Crystals of space group C2/m: band gap and Young's modulus

Calculated values of band gap and Young's modulus for 9 crystals of space group C2/m follow. Method: PBEsol, program: VASP.

```
crystal,band gap (eV),Young's modulus (GPa)
Na2LiY3S6,2.08,78.5
Li4BrCl3,5.47,54.1
Y3ScGa2N6,0.83,183.0
Pb4Te2SeS,0.42,72.1
K3LaY2Te6,1.28,42.9
Cs2CuAgO2,1.23,16.2
BiTeSe,0.00,34.8
GeSn,0.00,68.9
Pb2SeS,0.18,79.2
```

Sorting by Young's modulus gives no recognizable pattern in band gap. Averaged over the 3 crystals that contain yttrium, the Young's modulus is 101.5 GPa. The remaining entries average 54.2 GPa.